**Electron affinity, surface energy and band gap of films that contain aluminium**

The table lists the electron affinity, surface energy and band gap of 8 films that contain aluminium, as calculated with r2SCAN in the unnamed code.

```
crystal	crystal structure	film	electron affinity (eV)	surface energy (J/m²)	band gap (eV)
LiAlO2(11-20)	R-3m	14.0 Å	1.8	2.3	4.282
AlN(110)	zinc blende	15.6 Å	2.5	2.5	3.292
Sc3AlN4(010)	C2/m	7.8 Å	2.6	2.9	0.937
SrAlGaSe4(101)	P4/nbm	4.8 Å	3.1	0.3	2.766
AlGa2N3(100)	Imm2	7.9 Å	3.6	2.2	2.198
Al2PN(11-20)	P3m1	8.7 Å	3.7	0.4	1.532
Al6As5P(010)	Cm	18.1 Å	4.3	0.9	1.346
Al2GaIn2P5(11-20)	R3m	6.0 Å	4.8	0.9	0.900
```

Crystals with a larger electron affinity tend to have a smaller band gap. An exception is found for AlGa2N3(100) and Sc3AlN4(010): the electron affinity of AlGa2N3(100) is larger (3.6 eV against 2.6 eV), yet its band gap is larger (2.198 eV against 0.937 eV). The electron affinity of Al2GaIn2P5(11-20), 4.8 eV, is the largest value in the table. At the other end, 1.8 eV is obtained for LiAlO2(11-20).